Each row is one of 13 films that contain niobium. The columns give the surface energy and mean nearest-neighbour distance. These are calculated values (MACE-MPA-0, MACE 0.3.16).

```
crystal         crystal structure   film  surface energy (J/m²)  mean nearest-neighbour distance (Å)
NbW2Mo2(100)                 C2/m  6.5 Å                   3.64                               2.6925
Zr2NbMoC4(010)               C2/m  6.4 Å                   2.64                               2.1181
ZrNbCN(11-20)                 R3m  9.6 Å                   2.46                               2.1599
NbN(11-20)                WC type  8.8 Å                   2.39                               2.1539
Ta2NbN3(010)                 Ima2  8.9 Å                   2.22                               2.0186
TaNbN2(11-20)               P-6m2  7.4 Å                   2.00                               2.1359
NbAlN2(11-20)               P-3m1  5.8 Å                   1.90                               1.9698
NbVN2(100)                   Imm2  7.1 Å                   1.86                               2.0490
NbC(110)              zinc blende  8.5 Å                   1.79                               2.0424
TiNbGe4(010)                 Amm2  5.6 Å                   1.66                               2.6444
Ta2NbGe6(001)                C222  6.8 Å                   1.50                               2.7094
ScNbGa2(110)               P4/mmm  6.1 Å                   1.29                               2.8332
NbCuO3(100)                  C2/m  5.1 Å                   0.32                               1.8626
```

ScNbGa2(110) has the largest mean nearest-neighbour distance in the table, with 2.8332 Å. NbCuO3(100) has the smallest mean nearest-neighbour distance, with 1.8626 Å. In this table, surface energy and mean nearest-neighbour distance show no clear relation.